### Calculated mean nearest-neighbour distance and c-axis product of resistivity and mean free path of elemental crystals

Listed: mean nearest-neighbour distance and c-axis product of resistivity and mean free path of 9 elemental crystals, computed with PW91 in VASP.

```
crystal	mean nearest-neighbour distance (Å)	c-axis product of resistivity and mean free path (×10⁻¹⁶ Ω m²)
Al (I4_1/amd)	2.74	4.32
Sc (hcp)	3.21	5.15
Si (I4_1/amd)	2.51	6.34
Mg (hcp)	3.18	8.83
Li (hcp)	3.06	9.33
Sn (I4_1/amd)	3.08	9.67
Ti (hcp)	2.87	10.06
Zr (hcp)	3.19	10.27
Be (hcp)	2.21	25.16
```

The c-axis product of resistivity and mean free path and the mean nearest-neighbour distance vary independently of each other in this set, as far as can be seen. Be has the largest c-axis product of resistivity and mean free path in the table, at 25.16 ×10⁻¹⁶ Ω m². Al has the smallest, at 4.32 ×10⁻¹⁶ Ω m².